Calculated band gap and maximum atomic spin moment of crystals of space group P4_2/mnm that contain oxygen

For 8 crystals of space group P4_2/mnm that contain oxygen, the band gap and maximum atomic spin moment given here were calculated with r2SCAN, using VASP. The mean atomic mass is not a result of the calculations but follows directly from the formula.

| crystal | mean atomic mass (u) | band gap (eV) | max. spin moment of an atom (μB) |
|---|---|---|---|
| Ta2CuO6 | 57.9 | 0.3 | 0.7 |
| Ta2CoO6 | 57.4 | 1.6 | 2.7 |
| Ta2NiO6 | 57.4 | 2.4 | 1.7 |
| Ta2FeO6 | 57.1 | 0.7 | 3.7 |
| V2WO6 | 42.4 | 0.0 | 1.8 |
| Fe2TeO6 | 37.3 | 0.5 | 4.2 |
| CrO2 | 28.0 | 0.0 | 2.3 |
| VO2 | 27.6 | 0.0 | 1.1 |

Ta2NiO6 and Ta2FeO6 have nearly the same mean atomic mass, 57.4 u and 57.1 u, but clearly different band gaps, 2.4 eV and 0.7 eV. In general, the band gap tends to be larger where the mean atomic mass is higher, though not in every case. Not every pair follows the pattern. For Ta2CuO6 and Ta2FeO6, the mean atomic masses are 57.9 u and 57.1 u, so Ta2CuO6 has the higher mean atomic mass, yet the band gaps are 0.3 eV and 0.7 eV, and the band gap of Ta2CuO6 is the smaller one. Among the 4 crystals that contain tantalum, the band gap averages 1.2 eV, while the others average 0.1 eV.